## Properties of single layers: band gap and mean nearest-neighbour distance

The table below gives the band gap and mean nearest-neighbour distance of 15 single layers, all calculated with PBEsol in GPAW.

```
crystal,band gap (eV),mean nearest-neighbour distance (Å)
NiO,0.000,1.887
TiF3,0.000,1.977
Nb2PdS6,0.000,2.391
ReWMoSeS5,0.000,2.398
Pt2Sn2Se3S5,0.786,2.449
Ta3SnS8,0.000,2.471
PdPtAsI,0.000,2.543
Ti3WTe6S2,0.000,2.550
NbPtSnSe6,0.000,2.550
WPI,0.000,2.552
Ta2Nb2TeSe7,0.000,2.597
TaMoTe3Se,0.000,2.644
Zr2HfTeSe5,0.000,2.677
BaSrHf2Se12,0.000,2.754
ZrTiTe4,0.000,2.785
```

In this table the largest mean nearest-neighbour distance belongs to ZrTiTe4 (2.785 Å) and the smallest to NiO (1.887 Å). The band gap and the mean nearest-neighbour distance show no clear relation in this table.